For each of 11 point defects in crystals that contain oxygen, distance to the site's neighbours and change in volume per atom are given. These were obtained with MACE-MPA-0, run in MACE.

| crystal | crystal structure | defect | mean distance to neighbours (Å) | change in volume (%) |
|---|---|---|---|---|
| HfSiO4 | Cmmm | 6.25% Cl | 2.449 | 5.95 |
| Ru2O3 | C2/c | 4.17% F | 2.279 | 0.76 |
| BaZrO3 | cubic perovskite | In-doped, cell of 40 atoms | 2.189 | 0.48 |
| Sc2Ti2O7 | C2/m | 25% Mg | 2.171 | −0.58 |
| MgZnSn4O10 | Amm2 | 10% N | 2.124 | 0.58 |
| Mg2SiO4 | Imma | Ga-doped, cell of 28 atoms | 2.088 | 0.46 |
| SiGeO4 | I4_1md | In-doped, cell of 36 atoms | 2.066 | 3.07 |
| MgZnO2 | P3m1 | 2.78% N | 1.950 | 0.09 |
| Ta2O5 | Pmmn | 5% N | 1.888 | 0.40 |
| TiO2 | P6_222 | N-doped, cell of 27 atoms | 1.837 | −1.85 |
| Mg2Zn3O5 | Cm | 16.7% Al | 1.809 | −0.51 |

Where the change in volume per atom is larger, the distance to the site's neighbours is usually larger as well. The trend is not followed by In-doped SiGeO4 and In-doped BaZrO3. The change in volume per atom of In-doped SiGeO4 is larger (3.07 %, against 0.48 % for In-doped BaZrO3), while the distance to the site's neighbours of In-doped SiGeO4, at 2.066 Å, is smaller than the 2.189 Å of In-doped BaZrO3. The mean change in volume per atom is 3.16 % for the 3 crystals that contain silicon and −0.08 % for all others. The largest change in volume per atom is found for HfSiO4 with 6.25% Cl (5.95 %), the smallest for N-doped TiO2 (−1.85 %).